# Films with (11-20) faces that contain phosphorus: mean nearest-neighbour distance and electron affinity

We report mean nearest-neighbour distance and electron affinity of 8 films with (11-20) faces that contain phosphorus, all computed with PBE using GPAW.

```
crystal         crystal structure    film  mean nearest-neighbour distance (Å)  electron affinity (eV)
Al2PN(11-20)                 P3m1   3.5 Å                               1.9225                   3.080
In2PN(11-20)                 P3m1   7.8 Å                               2.2267                   4.607
AlInP2(11-20)                 R3m  10.1 Å                               2.4106                   4.309
Ga3As2P(11-20)               P3m1   7.9 Å                               2.4282                   3.942
Pb2PF(11-20)                 R-3m   4.2 Å                               2.4590                   2.992
In3AsP2(11-20)               P3m1   8.5 Å                               2.5690                   4.046
YInP2(11-20)                 R-3m   4.0 Å                               2.5836                   3.668
In2SbP(11-20)                 R3m   4.4 Å                               2.5979                   3.629
```

The mean nearest-neighbour distance appears unrelated to the electron affinity within this set.